Results for point defects in crystals that contain selenium: outward shift of the neighbours and maximum shift of a host atom

The table lists outward shift of the neighbours and maximum shift of a host atom for 13 point defects in crystals that contain selenium, calculated with MACE-MPA-0+D3(BJ) in MACE.

```
crystal      crystal structure                                                                              defect  mean outward shift of neighbours (Å)  max. shift of a host atom (Å)
HfSnSe3S                  P3m1                                                 Se-on-Sn antisite, cell of 24 atoms                                -0.025                          0.037
WMo3Se8                   Pmm2                                          Se vacancy (site 1 of 4), cell of 23 atoms                                -0.011                          0.043
Ga8Se5S3                  P3m1                                    Se-on-S antisite (site 1 of 3), cell of 48 atoms                                 0.054                          0.057
Sn2SeS3                  P-3m1                          Se-on-Sn antisite (next to 4 S and 2 Se), cell of 36 atoms                                -0.053                          0.065
In2TeSe                 Pmn2_1                                   Se-on-Te antisite (site 1 of 2), cell of 32 atoms                                -0.059                          0.084
Sb2Te2Se                   R3m                                  Te-on-Sb antisite (next to 6 Te), cell of 35 atoms                                 0.034                          0.095
WMoSe4                   P-6m2              Mo vacancy, −1.6% biaxial strain in the (0001) plane, cell of 23 atoms                                -0.138                          0.143
Ga8Te4Se3S                P3m1                                    S-on-Te antisite (site 3 of 4), cell of 48 atoms                                -0.151                          0.152
Sc2TeSe2                   R3m  Se vacancy (3-fold site), −1% biaxial strain in the (0001) plane, cell of 34 atoms                                 0.259                          0.262
Pt2SnSe3S3                P3m1                                          Pt vacancy (next to 6 S), cell of 35 atoms                                 0.118                          0.272
Hf5Se9S                   P3m1                                          Se vacancy (site 5 of 9), cell of 44 atoms                                 0.269                          0.275
GeSeS                        –                                                 Se vacancy, sheet, cell of 35 atoms                                 0.289                          0.313
Al3Ga5Se6S2               P3m1                                          Al vacancy (site 2 of 3), cell of 47 atoms                                -0.631                          1.329
```

Sorting by the outward shift of the neighbours gives no clear trend in the maximum shift of a host atom. With 1.329 Å, the Al vacancy in Al3Ga5Se6S2 tops the table in maximum shift of a host atom. At the bottom is the Se-on-Sn antisite in HfSnSe3S, with 0.037 Å. Averaged over the 3 crystals that contain gallium, the maximum shift of a host atom is 0.513 Å. For the rest it is 0.159 Å.